The table below lists the band gap and density of 10 crystals that contain zinc, as they were calculated with r2SCAN+D4 in VASP.

```
crystal        structure  band gap (eV)  density (g/cm³)
ZnSCl             P2_1/m            0.0              3.9
CdZnS2              P3m1            1.9              4.5
Zn2Al3GaO8          R-3m            4.4              5.1
MgZn3Te4            P3m1            1.9              5.1
Zn3Cd2TeSe4         Imm2            1.1              5.5
MgZn2GaInO6           Pm            1.4              5.6
Zn3CdTe2Se2           Pm            1.1              5.6
Zn2Cd2Te3Se          R3m            1.0              5.7
ZnTe         zinc blende            1.9              5.7
Zn2GaIn3O8          R-3m            2.1              6.6
```

The values of the band gap were scattered without a clear pattern when set against the density. The highest density in the table was that of Zn2GaIn3O8, 6.6 g/cm³, and the lowest was that of ZnSCl, 3.9 g/cm³.